Here are 11 films that contain fluorine. For each one we give the electron affinity, minimum direct gap and ionisation energy, calculated with PBE0@PBE in GPAW 26.7.0. The structures used here come from an earlier relaxation with PBE.

| crystal | crystal structure | film | electron affinity (eV) | minimum direct gap (eV) | ionisation energy (eV) |
|---|---|---|---|---|---|
| SrCa2H2F4(110) | – | 10 Å, H at the surface | 0.721 | 6.29 | 7.00 |
| MgF2(001) | Pa-3 | 5.0 Å | 1.904 | 8.66 | 10.56 |
| SnF2(001) | P4_12_12 | 15.0 Å | 2.171 | 5.19 | 6.86 |
| SrMgF4(010) | Cmc2_1 | 7.4 Å | 1.084 | 9.21 | 10.29 |
| NaBiF4(11-20) | R-3m | 8.2 Å | 1.650 | 6.62 | 8.23 |
| CdF2(111) | fluorite | 19.0 Å | 4.588 | 6.09 | 10.38 |
| Ca2PbF6(10-10) | P-3m1 | 7.0 Å | 1.676 | 7.18 | 8.50 |
| CaCdF4(100) | Pmmn | 3.9 Å | 2.620 | 6.96 | 9.58 |
| YF3(010) | Pnma | 6.9 Å | 1.213 | 10.12 | 11.33 |
| NaHClF(11-20) | R3m | 6.1 Å | 1.404 | 6.88 | 8.28 |
| Cs2GeF6(110) | Fm-3m | 6.5 Å | 1.226 | 8.99 | 10.21 |

- Compare the minimum direct gap with the ionisation energy. On the whole, a larger minimum direct gap comes with a higher ionisation energy.
- Ca2PbF6(10-10) and CdF2(111) break the pattern. Ca2PbF6(10-10) has the larger minimum direct gap, at 7.18 eV against 6.09 eV. Its ionisation energy, 8.50 eV, is lower than the 10.38 eV of CdF2(111).
- Of all crystals here, YF3(010) has the highest ionisation energy: 11.33 eV. SnF2(001) has the lowest ionisation energy: 6.86 eV.